### Maximum atomic spin moment and gap between filled and empty levels of selected phosphorus-doped crystals that contain oxygen

The maximum atomic spin moment and gap between filled and empty levels of 6 phosphorus-doped crystals that contain oxygen were calculated with r2SCAN, using the unnamed code, and are collected in the table. All structures were first relaxed using PBEsol.

```json
[
  {"crystal": "GeTe2O6", "crystal structure": "P2_1/c", "defect": "P-doped, cell of 36 atoms", "max. spin moment of an atom (μB)": 0.40, "gap between filled and empty levels (eV)": 1.397},
  {"crystal": "Cr2O3", "crystal structure": "R-3c", "defect": "P-doped, cell of 40 atoms", "max. spin moment of an atom (μB)": 2.34, "gap between filled and empty levels (eV)": 0.832},
  {"crystal": "V2Mn2O7", "crystal structure": "C2/m", "defect": "P-doped, cell of 33 atoms", "max. spin moment of an atom (μB)": 3.87, "gap between filled and empty levels (eV)": 0.199},
  {"crystal": "ZrTi3O8", "crystal structure": "P2", "defect": "P-doped, cell of 24 atoms", "max. spin moment of an atom (μB)": 0.21, "gap between filled and empty levels (eV)": 0.046},
  {"crystal": "HfTiO4", "crystal structure": "P2_1/m", "defect": "P-doped, cell of 48 atoms", "max. spin moment of an atom (μB)": 0.16, "gap between filled and empty levels (eV)": 0.000},
  {"crystal": "Sr2TiGeO6", "crystal structure": "Fm-3m", "defect": "P-doped, cell of 40 atoms", "max. spin moment of an atom (μB)": 0.28, "gap between filled and empty levels (eV)": 0.000}
]
```

There is a general tendency for the maximum atomic spin moment to increase with the gap between filled and empty levels. P-doped GeTe2O6 and P-doped V2Mn2O7 go against this: P-doped GeTe2O6 has the larger gap between filled and empty levels (1.397 eV against 0.199 eV), yet its maximum atomic spin moment is smaller (0.40 μB against 3.87 μB).